The table below covers 8 films with (0001) faces. The ionisation energy, electron affinity and band gap in it were calculated with PBE+D3(BJ), using VASP. Just so it's clear, the relaxation of the structures was done earlier, with PBEsol.

```
crystal       crystal structure    film  ionisation energy (eV)  electron affinity (eV)  band gap (eV)
CO2(0001)                P3_121   7.7 Å                     9.2                   3.824           5.39
SiO2(0001)               P3_221   7.3 Å                     8.5                   4.817           3.66
GeO2(0001)               P3_221   7.6 Å                     8.2                   5.515           2.69
SnO2(0001)               P3_221  10.4 Å                     7.3                   5.519           1.78
MgSnO3(0001)                R-3   4.7 Å                     5.6                   2.456           3.13
Al2O3(0001)                R-3c   4.3 Å                     5.5                   2.198           3.33
Sn3N4(0001)              P6_3/m   6.9 Å                     5.2                   4.974           0.22
Bi2O3(0001)                R-3c   9.2 Å                     3.9                   1.873           2.05
```

The ionisation energy spans from 3.9 eV for Bi2O3(0001) up to 9.2 eV for CO2(0001). There's a tendency here. Where the band gap is larger, the ionisation energy is usually higher as well. If you compare Al2O3(0001) with GeO2(0001), it goes against the trend. Al2O3(0001) has the larger band gap (3.33 eV against 2.69 eV), and still its ionisation energy (5.5 eV) is lower than that of GeO2(0001) (8.2 eV).